The following table summarizes calculated band gap and mean nearest-neighbour distance for 12 films that contain gallium. The calculations employed PBE as implemented in VASP.

```
crystal,crystal structure,film,band gap (eV),mean nearest-neighbour distance (Å)
Al2Ga2SiO8(001),C2/m,7.5 Å,1.518,1.814
AlGa2As2P(11-20),P3m1,6.0 Å,0.410,2.417
GaAs(110),zinc blende,14.3 Å,0.762,2.476
Al3Ga2As5(100),I-4m2,4.1 Å,1.758,2.420
MgAlGaO4(11-20),R3m,6.3 Å,2.462,1.867
GaIn2AsP2(010),Imm2,8.3 Å,0.948,2.501
Li2AlGaO4(010),C2/m,4.3 Å,1.918,1.877
Ga2O3(10-11),R-3c,8.4 Å,1.774,1.867
GaMoSi(0001),P3_212,8.8 Å,0.000,2.567
Al2GaSbAs2(010),–,"12 Å, Sb at the surface",0.581,2.492
Ga2SbAs(11-20),R3m,4.2 Å,1.193,2.495
Sc2GaN3(10-10),P-3m1,10.9 Å,1.065,2.066
```

Among the crystals considered, GaMoSi(0001) has the largest mean nearest-neighbour distance (2.567 Å), while Al2Ga2SiO8(001) has the smallest (1.814 Å). With some exceptions, the crystals with a larger band gap show a smaller mean nearest-neighbour distance. A counterexample is given by Ga2SbAs(11-20) and AlGa2As2P(11-20). With a band gap of 1.193 eV, Ga2SbAs(11-20) exceeds AlGa2As2P(11-20) (0.410 eV) in this respect, but its mean nearest-neighbour distance, 2.495 Å, is larger than the 2.417 Å found for AlGa2As2P(11-20). A comparable exception arises for Li2AlGaO4(010) and Al2Ga2SiO8(001). The larger band gap belongs to Li2AlGaO4(010) (1.918 eV, compared with 1.518 eV for Al2Ga2SiO8(001)), but the mean nearest-neighbour distance of Li2AlGaO4(010), 1.877 Å, is larger than that of Al2Ga2SiO8(001), 1.814 Å. With band gap values of 1.758 eV and 1.774 eV, Al3Ga2As5(100) and Ga2O3(10-11) are nearly matched, yet their mean nearest-neighbour distance is 2.420 Å and 1.867 Å, respectively.